# Table of formation energy, band gap on the k-point mesh and maximum atomic spin moment for crystals of space group Fmmm

This entry collects formation energy, band gap on the k-point mesh and maximum atomic spin moment for 14 crystals of space group Fmmm. The values come from PBE+U calculations carried out in VASP 6.6.1. A gap below 0.1 eV counts as zero.

| crystal | formation energy (eV/atom) | gap on the k-point mesh (eV) | max. spin moment of an atom (μB) |
|---|---|---|---|
| Ba2Ni3AgO6 | -1.524 | 0.0 | 1.66 |
| Ba2InNiO5 | -2.135 | 0.0 | 1.67 |
| Gd2AgGe3 | -0.550 | 0.0 | 6.94 |
| Gd2Rh5B4 | -0.696 | 0.0 | 6.96 |
| Eu3Fe2Rh6B6 | -0.466 | 0.0 | 6.70 |
| Sr2LiMn3O6 | -2.219 | 0.2 | 3.36 |
| NaCa2Co3O6 | -1.870 | 0.9 | 1.35 |
| Ba2Co3AgO6 | -1.730 | 1.0 | 2.58 |
| Ba2LaFe3O7 | -2.497 | 1.2 | 4.15 |
| Ba4La2Co6O13 | -2.346 | 1.7 | 2.59 |
| Sr4In2Co2O9 | -2.293 | 1.8 | 2.54 |
| Sr2CaNi3O6 | -1.987 | 1.9 | 1.70 |
| Na3Co2F7 | -2.626 | 3.4 | 2.75 |
| CsRb2Co2F7 | -2.682 | 3.4 | 2.77 |

Of the crystals listed, Eu3Fe2Rh6B6 has the highest formation energy (-0.466 eV/atom) and CsRb2Co2F7 the lowest (-2.682 eV/atom). The band gap on the k-point mesh and the formation energy tend to move in opposite directions across the table.

Ba2Co3AgO6 does not follow this pattern: its formation energy is higher than that of Ba2InNiO5 (-1.730 eV/atom against -2.135 eV/atom), yet its band gap on the k-point mesh is larger (1.0 eV against 0.0 eV). Splitting the table, the 6 crystals that contain cobalt give a mean formation energy of -2.258 eV/atom, while the others give -1.509 eV/atom.

It should be borne in mind that such calculations do not establish whether all of these crystals can be made. Some are only on paper.